**Volume per atom and density of crystals of space group P-3m1 from calculation**

We calculate the volume per atom and density of 16 crystals of space group P-3m1 with PBE, using VASP 6.6.1, and collect the results in the table below.

| crystal | volume per atom (Å³) | density (g/cm³) |
|---|---|---|
| Al3BAs2 | 16.28 | 4.1 |
| Sn2S3 | 25.08 | 4.4 |
| GaIn5P6 | 20.53 | 5.6 |
| CrAl5N6 | 8.43 | 4.4 |
| Mo2Cl3 | 22.30 | 4.4 |
| Ti2Si3 | 16.29 | 3.7 |
| Ag2As3 | 21.13 | 6.9 |
| Ir3O2 | 13.21 | 15.3 |
| TaAu2Mo2 | 19.01 | 13.4 |
| Ru2C3 | 9.70 | 8.2 |
| Ti5WC6 | 10.22 | 6.7 |
| Sn5H | 33.86 | 4.9 |
| Lu2SiF2 | 18.07 | 7.6 |
| Hf2F3 | 14.24 | 9.7 |
| Be2Cl3 | 17.28 | 2.4 |
| Nb2WS2 | 18.93 | 7.6 |

Sn5H has the largest volume per atom in the table, 33.86 Å³, and CrAl5N6 has the smallest, 8.43 Å³. The volume per atom and the density show no clear relation in this table. We compute the density from two quantities: the mean atomic mass in u and the volume per atom in Å³. Their ratio, times 1.6605, is the density in g/cm³. With volumes per atom of 19.01 Å³ and 18.93 Å³, TaAu2Mo2 and Nb2WS2 are close in volume per atom, yet their densities (13.4 g/cm³ against 7.6 g/cm³) are clearly apart.